## Point defects in crystals that contain sulfur: defect formation energy and gap between filled and empty levels

Listed here are 13 point defects in crystals that contain sulfur with their defect formation energy and gap between filled and empty levels, all calculated at the PBE+D3(BJ) level using GPAW.

```
crystal	crystal structure	defect	defect formation energy (eV)	gap between filled and empty levels (eV)
W3MoSe6S2	P3m1	S-on-W antisite (site 2 of 3), cell of 36 atoms	4.79	0.000
HfSeS	P3m1	Hf vacancy (next to 6 Se), cell of 35 atoms	7.02	0.000
SnSeS	P3m1	Sn interstitial, +0.8% biaxial strain in the (0001) plane, cell of 28 atoms	0.72	0.000
Mo4TeSeS6	Cm	Mo vacancy (site 4 of 4), cell of 23 atoms	4.89	0.000
ZrTiS4	P-3m1	H interstitial, cell of 25 atoms	0.10	0.000
GeS2	P4_2/nmc	Ge vacancy, cell of 23 atoms	1.71	0.023
ZrHf2Se3S3	P3m1	Zr vacancy, cell of 35 atoms	6.42	0.079
W3Se2S4	P3m1	Se interstitial, cell of 37 atoms	3.15	0.322
HfSnSe2S2	Pm	Se-on-Sn antisite, cell of 24 atoms	1.37	0.387
In2SeS	P-3m1	Se vacancy, cell of 31 atoms	2.14	0.518
ZrHf2SeS5	P3m1	Zr vacancy, cell of 35 atoms	6.93	0.588
WMo3Se3S5	P3m1	W-on-Mo antisite (site 3 of 3), cell of 36 atoms	0.25	0.589
Sb4S4I3Br	Pm	S vacancy (site 3 of 4), cell of 23 atoms	1.68	1.427
```

Knowing the gap between filled and empty levels of a crystal here says little about its defect formation energy. The gap between filled and empty levels hardly separates the Zr vacancy in ZrHf2SeS5 (0.588 eV) from the W-on-Mo antisite in WMo3Se3S5 (0.589 eV), yet their defect formation energies are 6.93 eV and 0.25 eV. The defects are neutral, and their energies are for atoms exchanged with the pure elements.